Computed effective electron mass and shear modulus for a set of crystals that contain lithium

Below are 7 crystals that contain lithium. For each one, unnamed-code calculations at the PBEsol level give the effective electron mass and shear modulus shown.

| crystal | electron mass (mₑ) | shear modulus (GPa) |
|---|---|---|
| Li2PbF6 (P321) | 0.931 | 16.3 |
| LiScRhSb (F-43m) | 0.507 | 62.0 |
| LiYRhSb (F-43m) | 0.394 | 56.2 |
| Li3Al2GaO6 (Cm) | 0.380 | 43.4 |
| Li9Sb2As (Immm) | 0.378 | 29.5 |
| LiLuRhSb (F-43m) | 0.355 | 58.5 |
| Li3AlGa2O6 (Cm) | 0.338 | 40.9 |

Knowing the shear modulus of a crystal here tells you little about its effective electron mass. The mean shear modulus is 58.9 GPa for the 3 crystals that contain rhodium and 32.5 GPa for the rest. LiScRhSb has the highest shear modulus in the table, 62.0 GPa, and Li2PbF6 has the lowest, 16.3 GPa.